Computed cohesive energies of crystals of space group R3m

The table lists the cohesive energies of 9 crystals of space group R3m, which we calculate with r2SCAN in VASP. The crystal structures stem from an earlier HSE06+D3 relaxation. The column for mean atomic mass follows directly from each formula and involves no calculation of the crystal.

```
crystal  cohesive energy (eV/atom)  mean atomic mass (u)
CSO                            5.0                  20.0
CuCN                           5.1                  29.9
SeCO                           4.7                  35.7
AgCN                           4.6                  44.6
TeCO                           4.4                  51.9
AuCN                           4.9                  74.3
InBiS3                         3.3                  84.0
InBiSe3                        3.0                 112.1
InBiTe3                        2.6                 141.3
```

The cohesive energy ranges from 2.6 eV/atom for InBiTe3 to 5.1 eV/atom for CuCN. A higher mean atomic mass tends to go with a lower cohesive energy in this set.

An exception is AuCN, whose mean atomic mass of 74.3 u is higher than that of AgCN (44.6 u), while its cohesive energy, 4.9 eV/atom, is higher than that of AgCN, 4.6 eV/atom. Averaged over the 3 crystals that contain indium, the cohesive energy comes to 3.0 eV/atom, against 4.8 eV/atom for the rest. Replacing the element by the next one down its group, as in InBiS3 3.3 eV/atom, InBiSe3 3.0 eV/atom, InBiTe3 2.6 eV/atom, decreases the cohesive energy each time.